### Surface energy, minimum direct gap and electron affinity for films that contain iodine, as calculated

The table below lists the surface energy, minimum direct gap and electron affinity of 18 films that contain iodine, all calculated with PBE in GPAW.

```
crystal          crystal structure    film  surface energy (J/m²)  minimum direct gap (eV)  electron affinity (eV)
Cs6IClO2(11-20)              P-6m2   8.1 Å                  0.059                    1.399                     1.2
Sr2H3I(11-20)                P-3m1   4.2 Å                  0.352                    3.080                     1.5
Cs2IF(11-20)                  R-3m   7.2 Å                  0.089                    3.261                     1.7
KI(001)                  rock salt  18.0 Å                  0.106                    3.808                     1.9
LiI(10-10)                wurtzite  15.8 Å                  0.111                    4.372                     2.2
Li2ICl(11-20)                 R-3m   6.0 Å                  0.189                    3.501                     2.3
BaI2(001)                     Pnma  21.7 Å                  0.103                    3.559                     2.3
NaI(110)                 rock salt  11.3 Å                  0.193                    3.134                     2.5
CsInI2(10-10)                P-3m1   9.0 Å                  0.069                    2.655                     2.6
TlI(001)                 rock salt  10.7 Å                  0.104                    2.477                     2.7
MgHf2IN3(110)               P4/mmm   4.5 Å                  0.413                    1.261                     3.6
Mg2AsI(11-20)                  R3m   8.8 Å                  0.253                    1.437                     3.7
NaCaLaI6(11-20)               P312   7.9 Å                  0.141                    2.477                     3.9
Cu2ICl(010)                 Pmc2_1  14.0 Å                 -0.046                    1.012                     4.0
BiSeI(010)                    Pnma   6.3 Å                  0.289                    1.451                     4.1
AgBiAsI(11-20)                P3m1   8.5 Å                  0.235                    0.736                     4.5
Cs2SnI4Br2(110)               Imm2  13.7 Å                  0.040                    0.731                     5.1
Cs2SnI6(111)                 Fm-3m  20.9 Å                  0.041                    0.404                     5.3
```

On the whole, the electron affinity is smaller where the minimum direct gap is larger, although this is a tendency and not a strict rule. One exception: NaI(110) has a larger minimum direct gap than Cs6IClO2(11-20) (3.134 eV against 1.399 eV), while its electron affinity is larger (2.5 eV against 1.2 eV). The minimum direct gap is largest for LiI(10-10), at 4.372 eV, and smallest for Cs2SnI6(111), at 0.404 eV.